The shortest interatomic distance, band gap and width of the top valence band of crystals of two elements

This table collects the calculated shortest interatomic distance, band gap and width of the top valence band of 8 crystals of two elements. All values come from r2SCAN calculations carried out in the unnamed code.

| crystal | structure | shortest distance (Å) | band gap (eV) | top valence band width (eV) |
|---|---|---|---|---|
| PbS | P6_3/mmc | 2.888 | 1.7 | 2.0 |
| NaCl | zinc blende | 2.675 | 5.5 | 0.3 |
| KF | rock salt | 2.659 | 6.9 | 0.3 |
| BiB | zinc blende | 2.378 | 0.4 | 4.4 |
| RuSi | P2_13 | 2.378 | 0.3 | 1.2 |
| SnO2 | rutile | 2.059 | 1.8 | 1.3 |
| Cu3N | Pm-3m | 1.893 | 0.2 | 1.9 |
| GeO2 | P3_121 | 1.742 | 4.2 | 0.2 |

There is a general tendency for a larger band gap to be accompanied by a smaller width of the top valence band. One departure from the tendency involves PbS and RuSi. Although PbS has the larger band gap of the two, at 1.7 eV against 0.3 eV, its width of the top valence band of 2.0 eV is larger than the 1.2 eV of RuSi.

BiB and Cu3N likewise break the trend. The band gap of BiB is larger, at 0.4 eV compared with 0.2 eV, whereas its width of the top valence band is larger: 4.4 eV against 1.9 eV for Cu3N. At 6.9 eV, the band gap of KF is the largest in the table. The band gap of Cu3N, at 0.2 eV, is the smallest.